The volume per atom and density given below for 10 crystals that contain gallium come from calculations with PBEsol in VASP 6.6.1. The mean atomic mass listed in the table is taken from the formula rather than from the calculations.

| crystal | structure | volume per atom (Å³) | density (g/cm³) | mean atomic mass (u) |
|---|---|---|---|---|
| Na3Ga | Fm-3m | 26.6 | 2.16 | 34.7 |
| Cs3GaCl6 | Fm-3m | 33.9 | 3.33 | 68.1 |
| AlGa2P3 | P3m1 | 20.2 | 3.55 | 43.2 |
| GaP | zinc blende | 20.1 | 4.16 | 50.3 |
| Ga2SbP3 | Cmmm | 20.2 | 4.86 | 59.0 |
| Ga2In2As3P | Cmm2 | 24.6 | 5.27 | 78.1 |
| GaGe3 | Fm-3m | 18.3 | 6.51 | 71.9 |
| GaSb3 | Cu3Au type | 25.1 | 7.20 | 108.8 |
| LaGa2Rh3 | P6/mmm | 17.2 | 9.47 | 97.8 |
| Rh3GaC | Pm-3m | 12.8 | 10.16 | 78.1 |

Of all the crystals listed, Cs3GaCl6 has the largest volume per atom (33.9 Å³) and Rh3GaC the smallest (12.8 Å³). The volume per atom and the density broadly move in opposite directions: a larger volume per atom usually comes with a lower density.

GaSb3 and GaP go against this tendency: with a volume per atom of 25.1 Å³, GaSb3 exceeds GaP (20.1 Å³) in this respect, yet its density, 7.20 g/cm³, is higher than that of GaP, 4.16 g/cm³. Density is the mean atomic mass divided by the volume per atom, and this explains why GaSb3 is denser than GaP despite its larger volume per atom: its atoms are heavier on average, 108.8 u compared with 50.3 u.